All values in the table were calculated with PBEsol in VASP 6.6.1 and give the defect formation energy and gap between filled and empty levels of 12 point defects in crystals that contain gallium.

```
crystal     crystal structure                                                       defect  defect formation energy (eV)  gap between filled and empty levels (eV)
AlGaIn2O6               P-6m2                          Al-on-In antisite, cell of 30 atoms                          -3.0                                      1.71
AlGa2InO6                  R3            Al-on-Ga antisite (site 2 of 2), cell of 40 atoms                          -2.9                                      2.67
Ga3SbAsP                 Imm2                           P-on-Sb antisite, cell of 30 atoms                          -0.7                                      0.34
Ga4As3P                    Cm             P-on-As antisite (site 3 of 3), cell of 32 atoms                          -0.2                                      0.73
CrGaO3                    R3c                          Ga-on-Cr antisite, cell of 40 atoms                           0.1                                      1.48
Ga2AsP                    R3m                           As-on-P antisite, cell of 28 atoms                           0.2                                      0.96
AlGa5As2N4               P3m1             As-on-N antisite (site 3 of 4), cell of 36 atoms                           1.4                                      0.00
AlGaInSb3                  Cm                            Cu interstitial, cell of 37 atoms                           1.5                                      0.00
GaP                  wurtzite                             H interstitial, cell of 37 atoms                           1.8                                      0.00
GaInAs2                  P3m1  In-on-As antisite (next to 3 Ga and 1 In), cell of 36 atoms                           1.9                                      0.00
Y3Sc2GaN6                P3m1            Ga-on-Sc antisite (site 1 of 2), cell of 36 atoms                           4.3                                      0.38
GaIn3N4                 P-43m                                 In vacancy, cell of 31 atoms                           6.2                                      0.12
```

The crystals with a higher defect formation energy mostly have a smaller gap between filled and empty levels. One exception is the Ga-on-Sc antisite in Y3Sc2GaN6, whose defect formation energy (4.3 eV) is higher than that of the As-on-N antisite in AlGa5As2N4 (1.4 eV) while its gap between filled and empty levels (0.38 eV) is larger than that of the As-on-N antisite in AlGa5As2N4 (0.00 eV). Averaged over the 3 crystals that contain oxygen, the gap between filled and empty levels is 1.95 eV. The remaining crystals average 0.28 eV. Only neutral defects are treated, and atoms are exchanged with the pure elements.